# Crystals that contain tellurium: minimum direct gaps

The minimum direct gaps given here for 13 crystals that contain tellurium come from TASK calculations in GPAW. All calculations use structures relaxed earlier with rev-vdW-DF2. The mean atomic mass is taken from the formula, not from any calculation.

| crystal | structure | minimum direct gap (eV) | mean atomic mass (u) |
|---|---|---|---|
| GaTe | P6_3/mmc | 1.58 | 98.66 |
| SnPbTeSe | Pmn2_1 | 1.19 | 133.12 |
| WMoTe4 | C2/m | 1.19 | 131.70 |
| WTe2 | P6_3/mmc | 1.17 | 146.35 |
| MoTe2 | P6_3/mmc | 1.17 | 117.05 |
| As2TeO2 | R3m | 1.05 | 61.89 |
| WMoTe4 | P-6m2 | 1.00 | 131.70 |
| Mo4Te7S | Pm | 0.87 | 109.09 |
| Mo2Te3Se | P3m1 | 0.84 | 108.95 |
| Sc2Ge2Te5 | P-3m1 | 0.78 | 97.02 |
| GeBi2Sb2Te7 | P3m1 | 0.50 | 135.61 |
| ScGe2SbTe5 | P3m1 | 0.34 | 105.55 |
| Ge2As2Te5 | P-3m1 | 0.24 | 103.68 |

Of these crystals, GaTe has the largest minimum direct gap, at 1.58 eV, and Ge2As2Te5 the smallest minimum direct gap, at 0.24 eV. In this table, the minimum direct gap does not follow the mean atomic mass in any clear way.